### Results for crystals that contain rubidium: band gap and effective electron mass

Listed in the table are the band gap and effective electron mass of 9 crystals that contain rubidium, computed with LDA using the SIESTA code. The structures themselves come from an earlier relaxation with PBE, not from the method used for the properties. Unlike the other columns, the mean atomic mass needs no calculation of this kind, since it is fixed by the formula.

\begin{tabular}{lrrr}
\hline
crystal & band gap (eV) & electron mass (mₑ) & mean atomic mass (u) \\
\hline
Cs3RbF4 (Cmmm) & 4.9 & 0.42 & 70.0 \\
RbAlO2 (Fd-3m) & 3.1 & 0.38 & 36.1 \\
Rb2Al2BiSbO7 (P3m1) & 3.1 & 0.75 & 51.4 \\
Rb2Al2Bi2O7 (P-3m1) & 3.0 & 0.74 & 58.1 \\
Rb2SrPbBr6 (P2\_1/c) & 2.5 & 0.37 & 94.5 \\
Rb2SnCl6 (P4/mnc) & 2.3 & 0.60 & 55.8 \\
Rb4SeS4 (P-43m) & 1.4 & 2.11 & 61.0 \\
Rb2CdSnI6 (P4/m) & 1.0 & 0.51 & 116.3 \\
RbLiS2 (P3m1) & 0.9 & 0.44 & 39.1 \\
\hline
\end{tabular}

We looked for a connection between effective electron mass and band gap in these data but found none that is clear. The band gap is largest for Cs3RbF4 (4.9 eV) and smallest for RbLiS2 (0.9 eV).

A word of caution: calculations like these say nothing about whether every crystal here can be made, and some of them are known only on paper.